# Density of states near the Fermi level and work function of sheets that contain titanium

Each row of the table is one of 6 sheets that contain titanium, and the columns give the density of states near the Fermi level and work function. All values come from calculations with PBE, run in GPAW. Structural relaxation was done beforehand with PBE+D3(BJ), and the values here were calculated on those structures.

| crystal | form | DOS within 0.2 eV of the Fermi level (states/eV per atom) | work function (eV) |
|---|---|---|---|
| TiSnSe4 | 2 layers | 0.22 | 5.64 |
| TiSnSe3S | 3 layers | 0.22 | 5.70 |
| ZrTiSn2Se8 | 2 layers | 0.24 | 5.65 |
| TiSn2Se6 | 2 layers | 0.25 | 5.54 |
| TiSe2 | 3 layers | 0.29 | 5.36 |
| TiSbTe2Se2 | single layer | 0.35 | 5.12 |

Crystals with a larger work function mostly have a lower density of states near the Fermi level, though not in every case. Compare ZrTiSn2Se8 with TiSnSe4. Although ZrTiSn2Se8 has the larger work function (5.65 eV, against 5.64 eV for TiSnSe4), its density of states near the Fermi level of 0.24 states/eV per atom is higher than the 0.22 states/eV per atom of TiSnSe4.